### Crystals that contain hafnium: calculated mean nearest-neighbour distance, elastic constant C12 and elastic constant C44

Calculated values of mean nearest-neighbour distance, elastic constant C12 and elastic constant C44 are given below for 6 crystals that contain hafnium. All were obtained with PBE+D3(BJ) in VASP 6.6.1.

| crystal | mean nearest-neighbour distance (Å) | C12 (GPa) | C44 (GPa) |
|---|---|---|---|
| HfSnTe4 (P-3m1) | 2.912 | 22.19 | 8.57 |
| HfTeS (P6_3mc) | 2.658 | 43.95 | 9.18 |
| HfSn3Se6S2 (P3m1) | 2.668 | 28.32 | 10.58 |
| Hf4SeS7 (P3m1) | 2.543 | 26.64 | 12.19 |
| ZrHfSeS3 (P3m1) | 2.568 | 26.45 | 12.84 |
| Hf2TeSeS2 (P3m1) | 2.613 | 20.34 | 13.15 |

- Of the crystals listed, HfSnTe4 has the largest mean nearest-neighbour distance, at 2.912 Å, and Hf4SeS7 the smallest, at 2.543 Å.
- On the whole, the mean nearest-neighbour distance is smaller where the elastic constant C44 is higher, although the tendency is not strict.
- The tendency does not hold for Hf2TeSeS2 compared with Hf4SeS7. With elastic constant C44 values of 13.15 GPa and 12.19 GPa, their mean nearest-neighbour distances are 2.613 Å and 2.543 Å, so the mean nearest-neighbour distance of Hf2TeSeS2 is larger.

It should be kept in mind that some of these crystals are known only from calculations. Whether all of them can be made is not shown here.